Minimum direct gaps of selected crystals that contain germanium

Using LDA within ABINIT, we calculated the minimum direct gaps of 13 crystals that contain germanium. The results are collected in the table. Prior to these calculations, all structures had been relaxed using r2SCAN. Values of the mean atomic mass follow from the formula of each crystal and are not calculation results.

```
crystal           structure  minimum direct gap (eV)  mean atomic mass (u)
Si2GeC5                  Cm                    1.763                    24
Si7Ge                  P3m1                    0.981                    34
Si7Ge                    Cm                    0.787                    34
SiGeSn2O8               R3m                    2.376                    39
GeC             zinc blende                    3.441                    42
SiGe                   Pmm2                    0.421                    50
Si2GeC                I-42d                    0.483                    35
SiGe               wurtzite                    0.359                    50
Si3GeO8                  P3                    4.729                    24
GeTe              rock salt                    0.351                   100
CsGeBr3    cubic perovskite                    0.547                    89
Li4GeCO6                 C2                    4.334                    17
SiGe4SnN8                Pm                    1.944                    39
```

Among the crystals considered, Si3GeO8 has the largest minimum direct gap (4.729 eV), while GeTe has the smallest (0.351 eV). With some exceptions, the crystals with a larger minimum direct gap show a lower mean atomic mass. One departure from the trend concerns GeC and Si7Ge (Cm): the minimum direct gap of GeC is larger (3.441 eV versus 0.787 eV), yet its mean atomic mass (42 u) is higher than that of Si7Ge (Cm) (34 u). For the 3 entries that contain oxygen, the mean minimum direct gap amounts to 3.813 eV, as against 1.108 eV for the rest.